For 17 crystals with the antifluorite structure I ran MACE-MPA-0 calculations in MACE. The table gives the resulting Young's modulus and Debye temperature.

```
crystal  Young's modulus (GPa)  elastic Debye temperature (K)
Ga2Pt                       47                          163.9
Cd2Pt                       40                          140.1
Rh2Sb                      131                          280.7
Mg2Ge                       83                          389.2
Mg2Pb                       37                          182.2
Al2Ru                       88                          327.7
Mg2Sn                       56                          277.9
Co2P                       260                          550.2
Rh2As                      216                          382.1
Mg2Si                       80                          481.5
Rh2P                       265                          454.4
Al2Ir                      120                          305.8
Rh2Bi                       60                          167.9
Al2Ni                      133                          475.6
Li2O                       141                          877.0
Li2Se                       65                          387.6
Co2B                       124                          387.0
```

The Young's modulus is highest for Rh2P, with 265 GPa, and lowest for Mg2Pb, with 37 GPa. Where the Young's modulus is higher, the Debye temperature is mostly higher as well. Rh2As and Mg2Si go against this. Rh2As has the higher Young's modulus (216 GPa against 80 GPa), yet its Debye temperature is lower: 382.1 K against 481.5 K. Mg2Si 80 GPa, Mg2Ge 83 GPa, Mg2Sn 56 GPa, Mg2Pb 37 GPa: one element moves down the periodic table, and the Young's modulus goes up and down.